### The Fermi velocities of crystals of two elements

With LDA in Elk, the Fermi velocities were calculated for 12 crystals of two elements. The results are listed in the table. For the structures, an earlier relaxation with PBEsol was used. The mean atomic mass was not calculated here. It is given by the chemical formula alone.

```
crystal  structure  mean Fermi velocity (×10⁵ m/s)  mean atomic mass (u)
NaSb        P4/mmm                          10.948                    72
TaAs2       I4/mmm                           9.043                   110
Al2Pt       P4/mmm                           7.974                    83
LaSe     rock salt                           6.582                   109
NbAg          Cmmm                           5.455                   100
LaBi     rock salt                           5.007                   174
SiSn          R-3m                           4.477                    73
HfSi     rock salt                           4.449                   103
ZnPd3         Cmmm                           3.883                    96
CuO       P4_2/mmc                           3.034                    40
ZrHf       WC type                           2.961                   135
HgSe      P6_3/mmc                           2.657                   140
```

For these crystals, the Fermi velocity cannot be told from the mean atomic mass. No clear relation is found.